## Computed band gap and layer spacing for sheets that contain sulfur

All values in the table were calculated with PBE+D3(BJ) in GPAW 26.7.0 and give the band gap and layer spacing of 13 sheets that contain sulfur.

| crystal | form | band gap (eV) | layer spacing (Å) |
|---|---|---|---|
| Ga2SeS | turned 180°, Se over S | 1.8 | 8.48 |
| Al2SeS | parallel, Se over Al | 1.7 | 8.02 |
| MoTeS | turned 180°, Te over S | 0.0 | 7.03 |
| WSeS | parallel, Se over S | 1.1 | 6.84 |
| TaS2 | turned 180°, S over S | 0.0 | 6.49 |
| Mo3TeSe4S | 2 layers | 1.0 | 6.44 |
| TaSeS | 3 layers | 0.0 | 6.14 |
| ZrHf2TeS5 | 2 layers | 0.0 | 6.07 |
| TiSeS | parallel, S over Ti | 0.0 | 6.00 |
| NbS2 | parallel, S over Nb | 0.0 | 5.97 |
| HfSnSe2S2 | 3 layers | 0.0 | 5.96 |
| VSn2Se4S2 | 2 layers | 0.0 | 5.79 |
| Pt3Se5S | 3 layers | 0.0 | 4.89 |

Ga2SeS has the largest layer spacing in the table (8.48 Å), and Pt3Se5S has the smallest layer spacing (4.89 Å). In general, the layer spacing is larger for crystals whose band gap is larger. Compared with MoTeS, Mo3TeSe4S has the larger band gap (1.0 eV against 0.0 eV), yet its layer spacing is smaller, at 6.44 Å against 7.03 Å.